## Calculated formation energy, mean nearest-neighbour distance and net spin moment per atom of crystals that contain selenium

For 7 crystals that contain selenium, the formation energy, mean nearest-neighbour distance and net spin moment per atom were calculated with rVV10 in the unnamed plane-wave code and are given in the table. Calculations of this kind do not show whether all of these crystals can be made. Some of them exist only on paper.

| crystal | formation energy (eV/atom) | mean nearest-neighbour distance (Å) | net moment per atom (μB) |
|---|---|---|---|
| TaCrTe2Se2 (P-6m2) | −0.3561 | 2.68 | 0.3 |
| IrMoSe4 (P2/m) | −0.1926 | 2.56 | 0.2 |
| VGe2SbSe5 (P3m1) | −0.3092 | 2.73 | 0.2 |
| MoSn2Se6 (C2/m) | −0.2799 | 2.66 | 0.1 |
| ZrTi2VSe8 (P-3m1) | −1.0039 | 2.61 | 0.1 |
| Ti3VSe2S6 (P3m1) | −1.1264 | 2.46 | 0.1 |
| ReWSeS3 (P3m1) | −0.5255 | 2.45 | 0.0 |

The mean nearest-neighbour distance ranges from 2.45 Å for ReWSeS3 to 2.73 Å for VGe2SbSe5. The mean nearest-neighbour distance and the net spin moment per atom tend to rise together across the table. An exception appears when MoSn2Se6 is compared with IrMoSe4. With a mean nearest-neighbour distance of 2.66 Å against 2.56 Å, MoSn2Se6 has the larger mean nearest-neighbour distance, while its net spin moment per atom (0.1 μB) is smaller than that of IrMoSe4 (0.2 μB).